**Crystals of space group P2: lattice parameter a and density of states near the Fermi level**

Listed here are 8 crystals of space group P2 together with their lattice parameter a and density of states near the Fermi level, each obtained from an LDA calculation in SIESTA 5.4.2.

```
crystal     a (Å)  DOS within 0.2 eV of the Fermi level (states/eV per atom)
AgAuSn6Bi2   6.59                                                        0.4
GeSn3Pb4     6.56                                                        0.2
Si4GeSn3     5.83                                                        0.0
TiTaNbSi6    4.71                                                        0.2
Ti2Al5Ni     4.68                                                        0.6
TiTaWSi6     4.66                                                        0.3
TiTaMoSi6    4.66                                                        0.3
TiTaVSi6     4.62                                                        0.3
```

For the crystals listed, the density of states near the Fermi level and the lattice parameter a appear to be unrelated in any clear way. Among these crystals, Ti2Al5Ni has the highest density of states near the Fermi level, at 0.6 states/eV per atom, and Si4GeSn3 the lowest, at 0.0 states/eV per atom. Averaged over the 5 crystals that contain silicon, the density of states near the Fermi level is 0.2 states/eV per atom, compared with 0.4 states/eV per atom for the rest.